# Calculated minimum direct gap and lattice parameter c for crystals of space group P4/nmm that contain tellurium

The table lists the minimum direct gap and lattice parameter c of 7 crystals of space group P4/nmm that contain tellurium, calculated with LDA in VASP.

| crystal | minimum direct gap (eV) | c (Å) |
|---|---|---|
| KLiTe | 2.57 | 7.50 |
| BaLiTeF | 2.50 | 9.39 |
| KNaTe | 2.02 | 8.11 |
| BaAgTeF | 1.59 | 9.26 |
| BaCuTeF | 0.78 | 9.11 |
| KCuTe | 0.63 | 7.55 |
| BaAuTeF | 0.57 | 8.92 |

BaLiTeF has the largest lattice parameter c in the table, 9.39 Å, and KLiTe the smallest, 7.50 Å. Sorting by minimum direct gap does not bring the lattice parameter c into any recognisable order for this set.